This brief collects calculated values of maximum gap near the Fermi level and maximum atomic spin moment for 11 point defects in crystals that contain nitrogen. All calculations were done with HSE06 in VASP 6.6.1. Structural relaxation was done beforehand, with PBEsol.

| crystal | crystal structure | defect | max. gap near the Fermi level (eV) | max. spin moment of an atom (μB) |
|---|---|---|---|---|
| Si2GeN4 | Imma | C-doped, cell of 28 atoms | 1.51 | 0.32 |
| Sc3In2N5 | C2/m | Ti-doped, cell of 30 atoms | 1.52 | 0.80 |
| Mg4HfN4 | P-43m | C-doped, cell of 36 atoms | 1.68 | 0.34 |
| AlIn5N6 | R3 | In vacancy (site 1 of 3), cell of 23 atoms | 0.52 | 0.54 |
| Mg2SiSnN4 | I-4 | Mg-on-Si antisite, cell of 40 atoms | 2.42 | 0.29 |
| BN | wurtzite | N interstitial, cell of 37 atoms | 3.00 | 0.53 |
| Ge3N4 | I-43d | C-doped, cell of 28 atoms | 2.38 | 0.41 |
| Si5GeN8 | I-4 | Si vacancy (site 2 of 2), cell of 27 atoms | 2.60 | 0.51 |
| Al3NO3 | R-3m | C-doped, cell of 28 atoms | 2.71 | 0.40 |
| Al2GaN3 | P3m1 | Hg-doped, cell of 48 atoms | 2.68 | 0.23 |
| YScIn2N4 | Pm | 6.25% C | 1.27 | 0.28 |

No clear trend links the maximum gap near the Fermi level to the maximum atomic spin moment in the data shown. The maximum gap near the Fermi level of C-doped Si2GeN4, 1.51 eV, is close to the 1.52 eV of Ti-doped Sc3In2N5. Their values of the maximum atomic spin moment are well apart, 0.32 μB and 0.80 μB.